The table lists ionisation energy and minimum direct gap for 9 films that contain oxygen, calculated at the PBE+D3(BJ) level with VASP 6.6.1. The calculations use structures previously relaxed with PBE.

| crystal | crystal structure | film | ionisation energy (eV) | minimum direct gap (eV) |
|---|---|---|---|---|
| SiGeO4(100) | P-42_1m | 8.7 Å | 8.375 | 2.90 |
| Ga2O3(0001) | R-3c | 4.5 Å | 6.176 | 2.25 |
| Ge2N2O(010) | Cmc2_1 | 11.7 Å | 6.619 | 1.63 |
| SnO2(100) | rutile | 9.6 Å | 8.002 | 1.46 |
| LaAgSO(100) | P4/nmm | 4.1 Å | 4.780 | 1.44 |
| LiInO2(001) | I4_1/amd | 7.1 Å | 5.294 | 1.41 |
| ZnO(10-10) | wurtzite | 8.5 Å | 5.811 | 1.03 |
| Cs2O(11-20) | R-3m | 12.8 Å | 2.055 | 0.60 |
| InCu3O2(0001) | R-3m | 13.1 Å | 4.371 | 0.43 |

Minimum direct gap and ionisation energy tend to increase together across the table. The trend does not hold for Ga2O3(0001) and SnO2(100): with a larger minimum direct gap (2.25 eV against 1.46 eV), Ga2O3(0001) has a lower ionisation energy (6.176 eV against 8.002 eV).

A further exception is LaAgSO(100): its minimum direct gap is larger than that of ZnO(10-10) (1.44 eV vs. 1.03 eV), yet its ionisation energy is lower (4.780 eV vs. 5.811 eV). The minimum direct gap barely separates SnO2(100) (1.46 eV) from LaAgSO(100) (1.44 eV), whereas the ionisation energy does: 8.002 eV against 4.780 eV. SiGeO4(100) has the highest ionisation energy (8.375 eV), Cs2O(11-20) the lowest (2.055 eV).